Listed here are 7 point defects in crystals that contain germanium together with their density of states near the Fermi level, change in volume per atom and distance to the site's neighbours. All values were obtained from r2SCAN calculations carried out in the unnamed code.

| crystal | crystal structure | defect | DOS within 0.4 eV of the Fermi level (states/eV per atom) | change in volume (%) | mean distance to neighbours (Å) |
|---|---|---|---|---|---|
| Ge2Sn3 | Cm | Sb-doped, cell of 30 atoms | 0.409 | 0.17 | 3.1631 |
| Fe3Ge | Cu3Au type | As-doped, cell of 32 atoms | 0.447 | 0.22 | 2.6024 |
| NiPdGe2 | P2_1/m | 25% Ga | 0.282 | -0.81 | 2.5860 |
| CoPtSiGe | Pmc2_1 | Ni-doped, cell of 32 atoms | 0.245 | 0.18 | 2.5620 |
| Si5Ge6Pb | P3m1 | P-doped, cell of 36 atoms | 0.181 | -0.27 | 2.5276 |
| Si4Ge5Sn | R3m | Al-doped, cell of 40 atoms | 0.085 | 0.31 | 2.4469 |
| Si3Ge3SnC | Pmm2 | 16.7% Al | 0.132 | 0.59 | 2.1694 |

Of the crystals listed, As-doped Fe3Ge has the highest density of states near the Fermi level, at 0.447 states/eV per atom, and Al-doped Si4Ge5Sn has the lowest, at 0.085 states/eV per atom. Crystals with a higher density of states near the Fermi level generally have a larger distance to the site's neighbours as well.

Compared with Sb-doped Ge2Sn3, As-doped Fe3Ge has a higher density of states near the Fermi level (0.447 states/eV per atom versus 0.409 states/eV per atom) but a smaller distance to the site's neighbours (2.6024 Å versus 3.1631 Å), contrary to the general pattern. Taken as a group, the 4 crystals that contain silicon average 0.161 states/eV per atom in density of states near the Fermi level. The others average 0.379 states/eV per atom.